The density, density of states near the Fermi level and mean nearest-neighbour distance of crystals that contain zirconium

For 12 crystals that contain zirconium we compute the density, density of states near the Fermi level and mean nearest-neighbour distance with vdW-DF-cx, using SIESTA, and collect the results in the table below. The column of mean atomic masses follows from the formulas and owes nothing to the calculations.

| crystal | density (g/cm³) | DOS within 0.2 eV of the Fermi level (states/eV per atom) | mean nearest-neighbour distance (Å) | mean atomic mass (u) |
|---|---|---|---|---|
| ZrHfTe3Se3 (Pm) | 7.07 | 0.24 | 2.7458 | 111 |
| ZrTaSi2Ge2 (C2) | 8.08 | 0.27 | 2.6429 | 79 |
| Zr2HfTa2N5 (R-3m) | 11.68 | 0.35 | 2.2270 | 79 |
| Zr2NbN3 (Immm) | 7.64 | 0.36 | 2.2456 | 53 |
| ZrTe (NiAs type) | 7.61 | 0.39 | 2.9253 | 109 |
| Zr2N (Pnnm) | 6.84 | 0.52 | 2.2520 | 65 |
| ZrTa3Si3Ge (Pm) | 10.22 | 0.54 | 2.5376 | 99 |
| ZrMoTe2S2 (P-6m2) | 6.33 | 0.58 | 2.7061 | 84 |
| ZrWO4 (P4/mmm) | 9.01 | 0.60 | 2.1437 | 57 |
| ZrZnNi4 (F-43m) | 8.66 | 0.62 | 2.4912 | 65 |
| ZrVSiGe (Pmm2) | 6.21 | 0.85 | 2.6665 | 61 |
| ZrNi2 (cubic Laves) | 8.48 | 1.02 | 2.5749 | 70 |

The mean nearest-neighbour distance spans a range from 2.1437 Å for ZrWO4 to 2.9253 Å for ZrTe. The table shows a general tendency for the mean nearest-neighbour distance to rise as the mean atomic mass rises. Zr2HfTa2N5 and ZrVSiGe depart from the trend. With a mean atomic mass of 79 u, Zr2HfTa2N5 exceeds ZrVSiGe (61 u), yet the mean nearest-neighbour distance of Zr2HfTa2N5, 2.2270 Å, is smaller than that of ZrVSiGe, 2.6665 Å.